**Table of lattice parameter c and density of states near the Fermi level for crystals of the NiAs type**

For 10 crystals of the NiAs type, I calculated the lattice parameter c and density of states near the Fermi level with optB88-vdW in CP2K. The results are in the table below.

```
crystal   c (Å)  DOS within 0.2 eV of the Fermi level (states/eV per atom)
MoN      5.5689                                                       0.88
NbS      6.6854                                                       0.71
TcN      5.7161                                                       0.65
PdGe     5.8659                                                       0.43
AuBi     5.6528                                                       0.43
GaP      6.2176                                                       0.41
SiGe     5.9603                                                       0.39
AuSi     5.5820                                                       0.37
MoC      5.4729                                                       0.37
TaN      5.8904                                                       0.26
```

Of the crystals in the table, NbS has the largest lattice parameter c, at 6.6854 Å, and MoC has the smallest lattice parameter c, at 5.4729 Å. In this table, the density of states near the Fermi level and the lattice parameter c do not appear to be related in any clear way.